The elastic constant C12, maximum atomic spin moment, shear modulus and elastic constant C11 reported here for 6 crystals of space group F-43m are calculated values. I obtained them with PBEsol, as implemented in GPAW, and list them in the table.

```
crystal   C12 (GPa)  max. spin moment of an atom (μB)  shear modulus (GPa)  C11 (GPa)
CsRbMnH6       9.68                             3.001                  6.2         23
CsKMnH6        9.96                             2.997                  5.9         24
LiTiFePt     119.25                             0.892                 54.1        197
AlCoNiRu     203.19                             1.005                 72.8        245
AlNiRhRu     193.85                             0.459                 89.7        269
Fe2CoGe      199.03                             2.616                 86.5        285
```

Crystals with a higher shear modulus tend to have a higher elastic constant C11 as well, although the trend is not strict. The trend breaks down for CsRbMnH6 relative to CsKMnH6. Its shear modulus is higher, at 6.2 GPa against 5.9 GPa, but its elastic constant C11 is lower, at 23 GPa against 24 GPa.